Using UPET 0.3.1, the lattice thermal conductivity at 300 K and longitudinal speed of sound of the 7 crystals that contain selenium collected in this table were computed with PET-MAD-S 1.6.

```
crystal	lattice thermal conductivity at 300 K (W/(m K))	longitudinal speed of sound (km/s)
Ba3SeS2 (P-3m1)	4	4.176
Zn3Cd3Se2S4 (P3m1)	7	4.316
MgZn3Te2Se2 (P3m1)	9	3.941
Zn4Te2SeS (P3m1)	9	4.188
MgZnSe2 (P3m1)	15	4.409
MgZnSe2 (P-4m2)	17	4.471
MgSe (wurtzite)	23	4.656
```

In most cases, a higher longitudinal speed of sound goes together with a higher lattice thermal conductivity at 300 K. One deviation concerns Zn3Cd3Se2S4 and MgZn3Te2Se2, where the longitudinal speed of sound is higher for Zn3Cd3Se2S4 (4.316 km/s, compared with 3.941 km/s for MgZn3Te2Se2) but the lattice thermal conductivity at 300 K of Zn3Cd3Se2S4 (7 W/(m K)) is lower than that of MgZn3Te2Se2 (9 W/(m K)). Among these crystals, MgSe has the highest longitudinal speed of sound, 4.656 km/s, and MgZn3Te2Se2 the lowest longitudinal speed of sound, 3.941 km/s.